### Crystals of three elements and their calculated minimum direct gap and mean nearest-neighbour distance

Gathered in the table are 7 crystals of three elements, together with their minimum direct gap and mean nearest-neighbour distance as calculated with VASP using r2SCAN.

| crystal | structure | minimum direct gap (eV) | mean nearest-neighbour distance (Å) |
|---|---|---|---|
| Cd5SeS4 | R3m | 1.2 | 2.56 |
| SiCO4 | I4_1md | 5.9 | 1.41 |
| LiAlO2 | P3m1 | 2.8 | 1.77 |
| SiGeO4 | P321 | 4.6 | 1.66 |
| Sc2Ti2O7 | C2/m | 4.3 | 1.88 |
| MgZn3Cl8 | Immm | 3.7 | 2.42 |
| Zr3SiO8 | Immm | 3.0 | 1.92 |

The largest mean nearest-neighbour distance in the set belongs to Cd5SeS4 (2.56 Å), and the smallest to SiCO4 (1.41 Å). The data suggest that the mean nearest-neighbour distance is generally smaller in crystals whose minimum direct gap is larger. A counterexample is provided by MgZn3Cl8, whose minimum direct gap is larger than that of LiAlO2 (3.7 eV against 2.8 eV) while its mean nearest-neighbour distance is larger (2.42 Å against 1.77 Å).